## Computed maximum atomic spin moment and maximum gap near the Fermi level for a set of point defects in crystals that contain copper

For 7 point defects in crystals that contain copper, the maximum atomic spin moment and maximum gap near the Fermi level were computed with r2SCAN using VASP, and the results are collected in the following table. Prior to these calculations, the structures had been relaxed using PBEsol.

| crystal | crystal structure | defect | max. spin moment of an atom (μB) | max. gap near the Fermi level (eV) |
|---|---|---|---|---|
| AlCuCl4 | P-42c | Hg-doped, cell of 24 atoms | 0.19 | 2.3 |
| Al2CuO4 | Imma | Al vacancy (4-fold site), cell of 27 atoms | 0.90 | 2.5 |
| Ba2CuClO2 | R-3m | Cu vacancy, cell of 23 atoms | 0.15 | 2.8 |
| AlCuO2 | R-3m | Cu-on-Al antisite, +0.8% biaxial strain in the (0001) plane, cell of 28 atoms | 0.82 | 1.9 |
| LiAl4Cu3O8 | C2 | Pb-doped, cell of 32 atoms | 0.43 | 1.9 |
| HfCrCuSe4 | P2/m | Cu-on-Cr antisite, cell of 28 atoms | 3.08 | 0.2 |
| CrCuS2 | R3m | S-on-Cu antisite, +3% biaxial strain in the (0001) plane, cell of 28 atoms | 3.05 | 0.3 |

The maximum gaps near the Fermi level range from 0.2 eV for the Cu-on-Cr antisite in HfCrCuSe4 to 2.8 eV for the Cu vacancy in Ba2CuClO2. When the crystals are compared in pairs, the one with the larger maximum atomic spin moment usually has the smaller maximum gap near the Fermi level. This does not hold for the Al vacancy in Al2CuO4 compared with Pb-doped LiAl4Cu3O8. With a larger maximum atomic spin moment, 0.90 μB versus 0.43 μB, the Al vacancy in Al2CuO4 nonetheless has a larger maximum gap near the Fermi level, 2.5 eV versus 1.9 eV. Averaged over the 4 crystals that contain oxygen, the maximum gap near the Fermi level is 2.3 eV. For the remaining crystals the mean is 0.9 eV.